**Current results on Fermi velocity, density of states near the Fermi level, maximum zone-centre phonon frequency without LO shift and lattice parameter a for crystals of the CsCl type**

I have now computed Fermi velocity, density of states near the Fermi level, maximum zone-centre phonon frequency without LO shift and lattice parameter a for 7 crystals of the CsCl type with AM05, running VASP, and the results are collected in the following table.

| crystal | mean Fermi velocity (×10⁵ m/s) | DOS within 0.2 eV of the Fermi level (states/eV per atom) | max. phonon at Γ, no LO shift (cm⁻¹) | a (Å) |
|---|---|---|---|---|
| ZnAg | 14.7 | 0.242 | 163.6 | 3.119 |
| CuAg | 12.6 | 0.285 | 200.9 | 3.039 |
| MgAg | 12.8 | 0.285 | 210.8 | 3.289 |
| LiAg | 10.1 | 0.300 | 341.0 | 3.115 |
| AlCu | 8.8 | 0.322 | 260.1 | 2.958 |
| BeNi | 4.4 | 0.481 | 510.3 | 2.584 |
| PtRu | 4.0 | 1.404 | 173.3 | 3.063 |

As far as I can see, the Fermi velocity tends to follow the lattice parameter a: where the lattice parameter a is larger, the Fermi velocity is usually higher too. I note an exception in PtRu compared with AlCu: its lattice parameter a is larger (3.063 Å versus 2.958 Å), while its Fermi velocity is lower (4.0 ×10⁵ m/s versus 8.8 ×10⁵ m/s).